All values of electron–phonon coupling constant and mean nearest-neighbour distance in the table refer to 13 crystals of three elements and were computed with the unnamed code at the PBEsol level.

```
crystal            electron–phonon coupling λ  mean nearest-neighbour distance (Å)
TaNbCo6 (P-6m2)                          0.20                                 2.45
Zr2RuN (P6_3/mmc)                        0.58                                 2.39
TaNbMo2 (Cmm2)                           0.34                                 2.70
PtRhMo2 (P4mm)                           0.47                                 2.68
WSiGe (P4/nmm)                           0.11                                 2.60
TiAlAg2 (P4mm)                           0.31                                 2.78
Ti2TaC3 (Immm)                           0.43                                 2.16
NaCdSi (P4/nmm)                          0.32                                 2.84
Y3Zn2Pd (P4/mmm)                         0.42                                 3.01
Nb4CN2 (I-4m2)                           0.71                                 2.15
ZrZnNi4 (F-43m)                          0.23                                 2.49
V2AlC (R3m)                              0.27                                 2.18
Ti2AlN (R-3m)                            0.29                                 2.26
```

The electron–phonon coupling constant ranges from 0.11 for WSiGe to 0.71 for Nb4CN2. The electron–phonon coupling constant does not follow the mean nearest-neighbour distance in any evident way across this set. Averaged over the 3 crystals that contain nitrogen, the electron–phonon coupling constant is 0.53, compared with 0.31 for the others.